## Calculated density, formation energy, mean nearest-neighbour distance and maximum atomic spin moment of crystals of three elements

For 15 crystals of three elements, the table lists density, formation energy, mean nearest-neighbour distance and maximum atomic spin moment as calculated at the PBEsol level in VASP 6.6.1.

```
crystal,structure,density (g/cm³),formation energy (eV/atom),mean nearest-neighbour distance (Å),max. spin moment of an atom (μB)
NiMo6Se8,R-3,7.406,-0.44,2.4698,0.1
Co2SiGe,Pmma,7.731,-0.28,2.3559,0.5
AlRu2O4,spinel,6.729,-1.32,1.8749,0.5
CoRhMo6,Pm-3,10.518,0.03,2.4887,1.0
InNiBr3,Pnma,5.574,-0.58,2.6261,1.3
FeCoSn2,P2/m,8.748,-0.10,2.5699,1.6
Co2NiPt,P4mm,13.133,0.05,2.4378,1.8
V3Al3As8,R3,4.062,0.11,2.4455,2.2
TaCrN2,P4/mmm,11.197,-0.87,2.1094,2.3
Sr3Mn2O7,I4/mmm,5.629,-2.49,2.0608,2.6
ErNbC2,R-3m,9.477,-0.47,2.2800,2.7
FeNi2Pt,Pm,12.861,-0.13,2.5360,2.9
VCrO3,R3c,5.137,-2.13,1.9556,2.9
FeSbO3,R3m,6.230,-1.22,1.9548,2.9
ZrFeO3,R-3,5.644,-2.35,2.0568,3.5
```

Where the mean nearest-neighbour distance is larger, the formation energy tends to be higher too. InNiBr3 goes against this. Its mean nearest-neighbour distance is larger than that of Co2NiPt (2.6261 Å against 2.4378 Å), yet its formation energy is lower (-0.58 eV/atom against 0.05 eV/atom). Of all entries, InNiBr3 shows the largest mean nearest-neighbour distance (2.6261 Å) and AlRu2O4 the smallest (1.8749 Å).